Below are the electron affinity and band gap for 10 films that contain chlorine, calculated with LDA as implemented in GPAW. The crystal structures were relaxed beforehand with PBE.

| crystal | crystal structure | film | electron affinity (eV) | band gap (eV) |
|---|---|---|---|---|
| InAuAsCl(100) | Pmn2_1 | 8.1 Å | 5.2 | 0.54 |
| Cd2AsCl(11-20) | P3m1 | 9.0 Å | 4.8 | 0.65 |
| BiSeCl(010) | Pnma | 6.2 Å | 4.6 | 1.42 |
| Rb2TiCl6(111) | Fm-3m | 17.7 Å | 4.8 | 2.10 |
| CuCl(11-20) | wurtzite | 5.7 Å | 3.8 | 2.12 |
| Rb5H4Cl(001) | I4/mmm | 12.4 Å | 1.3 | 2.54 |
| RbLaCl4(11-20) | R-3m | 10.2 Å | 3.2 | 3.84 |
| KNaCl2(11-20) | R-3m | 6.4 Å | 2.1 | 3.94 |
| BaCl2(111) | fluorite | 4.3 Å | 2.2 | 4.86 |
| BaClF(100) | P4/nmm | 4.4 Å | 2.2 | 5.44 |

There is a general tendency for the electron affinity to be smaller where the band gap is larger, with some exceptions. This does not hold for BaCl2(111) and Rb5H4Cl(001): the band gap of BaCl2(111) is larger (4.86 eV compared with 2.54 eV), but its electron affinity is larger, 2.2 eV against 1.3 eV. BaClF(100) has the largest band gap in the table at 5.44 eV, while InAuAsCl(100) has the smallest at 0.54 eV.